## Table of volume per atom and density for crystals of space group P3m1

The table holds calculated volume per atom and density. It covers 14 crystals of space group P3m1. The calculations used vdW-DF-C09 in SIESTA. Unlike the other columns, the mean atomic mass follows from the formula.

| crystal | volume per atom (Å³) | density (g/cm³) | mean atomic mass (u) |
|---|---|---|---|
| Hg2SeS | 28.0 | 7.60 | 128 |
| MoSnTe4 | 27.6 | 7.26 | 121 |
| Ge2SnPb2C | 25.3 | 7.56 | 115 |
| GaGe2SbTe5 | 28.4 | 6.34 | 108 |
| ScGe2SbTe5 | 29.0 | 6.04 | 106 |
| TaWN2 | 12.3 | 13.26 | 98 |
| ZnHgSeS | 24.2 | 6.46 | 94 |
| VWTe2S2 | 20.7 | 7.42 | 92 |
| MoSnSe4 | 22.9 | 6.41 | 88 |
| Zn2TeS | 23.5 | 5.13 | 73 |
| NiIrRuSi6 | 14.7 | 6.53 | 58 |
| MoSnS4 | 19.7 | 4.81 | 57 |
| Al4Se3S | 24.1 | 3.25 | 47 |
| AlGa3AsN3 | 13.8 | 5.31 | 44 |

The volume per atom is largest for ScGe2SbTe5, 29.0 Å³, and smallest for TaWN2, 12.3 Å³. There is a positive tendency. Where the volume per atom is larger, the mean atomic mass is mostly higher too. Not every pair fits. For Al4Se3S the volume per atom is 24.1 Å³ and the mean atomic mass is 47 u. For TaWN2 they are 12.3 Å³ and 98 u. The mean atomic mass of Al4Se3S is lower, although its volume per atom is larger. Compare ZnHgSeS and Al4Se3S. Volume per atom: 24.2 Å³ and 24.1 Å³. Mean atomic mass: 94 u and 47 u. Similar volume per atom, different mean atomic mass.